**Computed shear modulus, elastic constant C44 and minimum optical phonon frequency for crystals of space group I4mm**

The table that follows reports the shear modulus, elastic constant C44 and minimum optical phonon frequency of 10 crystals of space group I4mm, each calculated with MACE-MPA-0 in MACE.

```
crystal    shear modulus (GPa)  C44 (GPa)  min. optical phonon at Γ (cm⁻¹)
KLi2CuO2                 16.79        7.6                             58.2
Rb6PbO5                  16.43       13.8                             30.2
YBiTeO2                  30.88       16.2                             55.0
Ca4SbPO                  34.36       32.5                             78.4
ScIrSi3                  39.23       45.9                             91.3
Sr3HfMoO7                62.73       55.7                             31.8
HfTiNbN3                109.71       74.1                             92.5
VCoNiSi6                 56.16       75.0                            137.1
ZrHfVN3                 111.32       88.5                            105.7
VCoRuSi6                 63.79      102.9                            125.8
```

The shear modulus ranges from 16.43 GPa for Rb6PbO5 up to 111.32 GPa for ZrHfVN3. Crystals with a higher shear modulus tend to have a higher elastic constant C44 as well.

An exception is KLi2CuO2: its shear modulus is higher than that of Rb6PbO5 (16.79 GPa against 16.43 GPa), yet its elastic constant C44 is lower (7.6 GPa against 13.8 GPa). The mean shear modulus is 94.59 GPa among the 3 crystals that contain hafnium and 36.81 GPa among the rest. With an almost equal shear modulus, 62.73 GPa for Sr3HfMoO7 and 63.79 GPa for VCoRuSi6, the two crystals still differ clearly in their elastic constant C44: 55.7 GPa against 102.9 GPa. Some of these crystals exist only on paper, and calculations of this kind cannot show whether all of them can be made.